Table of mean nearest-neighbour distance and Poisson's ratio for crystals of two elements

Calculations with EAM in LAMMPS gave the mean nearest-neighbour distance and Poisson's ratio of the 14 crystals of two elements listed here. Unlike the other columns, the mean atomic mass was derived from the formula rather than calculated.

| crystal | structure | mean atomic mass (u) | mean nearest-neighbour distance (Å) | Poisson's ratio |
|---|---|---|---|---|
| Ta3W | Fm-3m | 181.7 | 2.8241 | 0.33 |
| Au3Pd | P-6m2 | 174.3 | 2.8293 | 0.41 |
| PdPt3 | R-3m | 172.9 | 2.7545 | 0.39 |
| TiW4 | R-3m | 156.6 | 2.7360 | 0.28 |
| Ta2Mo3 | R-3m | 129.9 | 2.7380 | 0.31 |
| NiAg9 | P-6m2 | 103.0 | 2.8141 | 0.36 |
| AgMo3 | Pm-3n | 98.9 | 2.6249 | 0.30 |
| CuPd3 | I4/mmm | 95.7 | 2.7107 | 0.37 |
| TiMo6 | C2/m | 89.1 | 2.7072 | 0.29 |
| NiCu3 | Cu3Au type | 62.3 | 2.5416 | 0.30 |
| Ni7Cu | Fm-3m | 59.3 | 2.4971 | 0.29 |
| Fe2Ni3 | R-3m | 57.6 | 2.4402 | 0.32 |
| AlNi | R-3m | 42.8 | 2.5055 | 0.32 |
| Al5Ni | P2/m | 32.3 | 2.6313 | 0.33 |

Au3Pd showed the largest mean nearest-neighbour distance in the table (2.8293 Å), while the smallest mean nearest-neighbour distance, 2.4402 Å, was found for Fe2Ni3. The crystals with the larger mean nearest-neighbour distance generally also had the higher mean atomic mass. Compared with Ni7Cu, Al5Ni had a larger mean nearest-neighbour distance, 2.6313 Å against 2.4971 Å, but a lower mean atomic mass, 32.3 u against 59.3 u, contrary to the tendency. With a mean nearest-neighbour distance of 2.8241 Å, Ta3W was close to NiAg9 (2.8141 Å), but its mean atomic mass of 181.7 u differed clearly from the 103.0 u of NiAg9.